Density of states near the Fermi level, mean nearest-neighbour distance and band gap of crystals that contain aluminium

Listed here are 15 crystals that contain aluminium with their density of states near the Fermi level, mean nearest-neighbour distance and band gap. The values come from calculations with LDA, run in GPAW.

```
crystal	structure	DOS within 0.2 eV of the Fermi level (states/eV per atom)	mean nearest-neighbour distance (Å)	band gap (eV)
Ta4Al3	P6/mmm	0.82	2.6093	0.00
Al2CuPt	P-6m2	0.33	2.5444	0.00
TaAl	P4/mmm	0.38	2.7828	0.00
Li2Al	Cmcm	0.26	2.6618	0.00
SrAl2	P6/mmm	0.54	2.8838	0.00
SrAl2Ag2	I4/mmm	0.52	2.7483	0.00
NaAlSi	P4/nmm	0.15	2.7105	0.00
AlBSbAs	P3m1	0.25	2.2903	0.00
AlCu3	Cu3Au type	0.29	2.5394	0.00
AlMo2	fluorite	1.20	2.5377	0.00
Al6Ag	R-3	0.35	2.8019	0.00
Al3Co2Ag	P4/mmm	0.50	2.4792	0.00
LiAlPBr	R3m	0.32	2.3380	0.00
ScAlPd2	Heusler	0.47	2.7050	0.00
Al2Cu3Ag3	Pmm2	0.32	2.6077	0.00
```

Sorting the table by density of states near the Fermi level does not bring the mean nearest-neighbour distances into any clear order. In this set the mean nearest-neighbour distance is largest for SrAl2 (2.8838 Å) and smallest for AlBSbAs (2.2903 Å).